This table collects calculated minimum direct gaps for 13 crystals that contain oxygen. The method throughout is r2SCAN+rVV10, and the program is VASP 6.6.1. The crystal structures were relaxed beforehand with PBE+D3(BJ), a different method from the one used for the values here. The mean atomic mass needs no calculation of this kind, since it is fixed by the formula of each crystal.

```
crystal    structure  minimum direct gap (eV)  mean atomic mass (u)
LuScI2O2        P4mm                     3.19                    84
Sn3PbO4         Pmm2                     2.08                    78
PtO2          P6_3mc                     2.19                    76
HfSO           P-4m2                     2.07                    76
CdSn3O4         P4mm                     1.36                    67
CdSnO2        P4/nmm                     1.43                    66
MgZnSn2O4       I4mm                     1.71                    49
HfSb2H2O6      P-3m1                     3.41                    47
ZnSnO3           R3m                     0.19                    46
MgSnO2        P4/nmm                     1.97                    44
As2O3         P2_1/c                     3.75                    40
ScGaO3          P3m1                     2.22                    33
CrO3            Ama2                     2.23                    25
```

Of the crystals listed, As2O3 has the largest minimum direct gap, at 3.75 eV, and ZnSnO3 has the smallest minimum direct gap, at 0.19 eV. Sorting the table by the minimum direct gap leaves the mean atomic mass without any clear pattern. Averaged over the 6 crystals that contain tin, the minimum direct gap is 1.46 eV, compared with 2.72 eV for the rest.